Volume per atom and maximum atomic spin moment of crystals of space group P2_1/c that contain fluorine

The table covers 12 crystals of space group P2_1/c that contain fluorine. Its columns give the volume per atom and maximum atomic spin moment, as calculated with PBE+U in VASP. The mean atomic mass is not a calculated result. It follows from the chemical formula.

```
crystal,volume per atom (Å³),max. spin moment of an atom (μB),mean atomic mass (u)
CsLiCoF4,19.21,2.75,39.25
NaCrAg2F6,14.00,2.92,40.47
NaVF4,13.75,1.90,24.99
CoTeO3F,13.27,3.10,42.25
VCuOF4,12.52,0.95,29.50
MnCu2F8,12.18,3.21,30.36
Fe3CuO2F6,11.89,4.31,31.42
MgFe3O2F6,11.82,4.29,28.15
NaLi2MnF6,11.62,3.83,20.58
NaCo3O2F6,11.47,3.14,28.81
LiFeF4,11.47,4.42,23.13
MnCuO2F2,10.66,3.42,31.41
```

Most crystals with a larger maximum atomic spin moment show a smaller volume per atom. Compare Fe3CuO2F6 and NaCo3O2F6. The maximum atomic spin moment is 4.31 μB for Fe3CuO2F6 and 3.14 μB for NaCo3O2F6. The volume per atom is 11.89 Å³ for Fe3CuO2F6 and 11.47 Å³ for NaCo3O2F6. So Fe3CuO2F6 has the larger maximum atomic spin moment but the larger volume per atom. Among these crystals, the maximum atomic spin moment is largest for LiFeF4 and smallest for VCuOF4. The values are 4.42 μB and 0.95 μB.